Net spin moment per atom, work function and surface energy of films that contain cobalt from calculation

For 14 films that contain cobalt, the net spin moment per atom, work function and surface energy listed here were calculated with PBE, using Quantum ESPRESSO.

| crystal | crystal structure | film | net moment per atom (μB) | work function (eV) | surface energy (J/m²) |
|---|---|---|---|---|---|
| Fe4Co(0001) | R-3m | 12.3 Å | 2.468 | 3.867 | 2.79 |
| Al4Co(10-11) | R-3m | 9.8 Å | 0.104 | 4.072 | 1.09 |
| FeCo(11-20) | WC type | 5.0 Å | 2.271 | 4.195 | 2.09 |
| CaCo2As2(100) | I4/mmm | 8.0 Å | 0.000 | 4.231 | 1.02 |
| AlCoCu(11-20) | P3m1 | 6.7 Å | 0.514 | 4.351 | 1.43 |
| Al2CoCuRu2(100) | Cmmm | 4.1 Å | 0.496 | 4.560 | 2.05 |
| LiCoO2(110) | P4/mmm | 8.3 Å | 0.597 | 4.597 | 0.23 |
| FeCo2Ni2(110) | I4/mmm | 7.0 Å | 1.537 | 4.615 | 2.35 |
| MnFeCo2(010) | Immm | 4.1 Å | 2.465 | 4.776 | 2.10 |
| CoPd(10-10) | R-3m | 6.2 Å | 1.142 | 4.810 | 1.62 |
| Fe3Co(110) | Fm-3m | 6.0 Å | 2.473 | 4.829 | 2.43 |
| Fe3Co2Pt(110) | P4/mmm | 7.8 Å | 2.104 | 4.850 | 2.25 |
| FeCo2(0001) | P-3m1 | 6.2 Å | 2.050 | 4.918 | 2.17 |
| Co2Ru(0001) | CdI2 type | 12.5 Å | 1.168 | 4.980 | 2.32 |

- Between CaCo2As2(100) and Fe3Co(110) lies the full spread in net spin moment per atom, from 0.000 μB to 2.473 μB.
- As a rule, the surface energy tends to be higher where the net spin moment per atom is larger.
- An exception appears with FeCo(11-20) and Co2Ru(0001). Although FeCo(11-20) has the larger net spin moment per atom (2.271 μB against 1.168 μB), its surface energy of 2.09 J/m² is lower than the 2.32 J/m² of Co2Ru(0001).
- MnFeCo2(010) and FeCo2Ni2(110) likewise run against the tendency, since MnFeCo2(010) combines a larger net spin moment per atom (2.465 μB versus 1.537 μB for FeCo2Ni2(110)) with a surface energy of 2.10 J/m², which is lower than the 2.35 J/m² found for FeCo2Ni2(110).
- The 7 crystals that contain iron have a mean net spin moment per atom of 2.195 μB, the others one of 0.574 μB.